### Crystals of space group R-3m: volume per atom and density

We calculated the volume per atom and density for 12 crystals of space group R-3m using PET-MAD-S 1.6 in UPET 0.3.1, and the results are gathered in the table. The mean atomic mass is not a calculated result. It follows directly from the chemical formula.

```
crystal     volume per atom (Å³)  mean atomic mass (u)  density (g/cm³)
Ti3V2N5                    9.164                  31.6            5.717
CoPdO2                    10.242                  49.3            7.999
NaLiSb2F12                16.342                  31.3            3.184
Nb2WMo2                   16.717                 112.3           11.156
Ni3SnPbS2                 17.178                  80.9            7.817
Li2BrCl                   18.607                  32.3            2.883
Al2BiP                    20.594                  73.5            5.925
LiIn                      20.985                  60.9            4.817
Li4AgBr5                  21.284                  53.5            4.175
Hg2SeS                    22.532                 128.1            9.437
In2TeSe                   27.752                 109.1            6.525
Rb3Au3Sb2                 33.172                 136.4            6.826
```

The volume per atom mostly follows the mean atomic mass. Crystals whose mean atomic mass is higher generally show a larger volume per atom. There are exceptions, Nb2WMo2 among them. Its mean atomic mass (112.3 u) is higher than that of Li4AgBr5 (53.5 u), while its volume per atom (16.717 Å³) is smaller than that of Li4AgBr5 (21.284 Å³). The volume per atom spans a range from 9.164 Å³ for Ti3V2N5 up to 33.172 Å³ for Rb3Au3Sb2, which mark the smallest and largest values in the set.